In the following table I have gathered the mean nearest-neighbour distance, density and minimum direct gap of 12 crystals that contain thallium, which were obtained from PBE calculations carried out in ABINIT 10.8.3.

```
crystal         structure  mean nearest-neighbour distance (Å)  density (g/cm³)  minimum direct gap (eV)
TlClO4              F-43m                               1.7736            4.223                    4.545
TlBr            CsCl type                               3.5078            7.104                    1.994
AlTlO2              Fd-3m                               2.1537            6.593                    2.415
TlBr            rock salt                               3.3854            6.083                    2.308
TlCl            rock salt                               3.2645            5.724                    2.563
TlPbI3   cubic perovskite                               3.4364            5.145                    1.411
TlI             rock salt                               3.5611            6.091                    2.215
TlIO4               F-43m                               2.0931            4.371                    2.529
TlF             rock salt                               2.8417            8.082                    2.262
LuTlS2               R-3m                               2.8430            7.227                    2.389
YTlS2                R-3m                               2.8863            5.596                    2.510
Tl2SiF6             Fm-3m                               2.0249            5.606                    5.024
```

- In most cases, the crystals with a larger mean nearest-neighbour distance are the ones whose minimum direct gap is smaller, so the two properties tend to change in opposite directions.
- One exception can be seen when comparing TlCl with AlTlO2. Although TlCl has the larger mean nearest-neighbour distance (3.2645 Å against 2.1537 Å), its minimum direct gap of 2.563 eV is larger than that of AlTlO2, which is 2.415 eV.
- For the series TlF 2.8417 Å, TlCl 3.2645 Å, TlBr (rock salt) 3.3854 Å, TlI 3.5611 Å, in which a single element moves down its group of the periodic table, each step brings an increase in mean nearest-neighbour distance.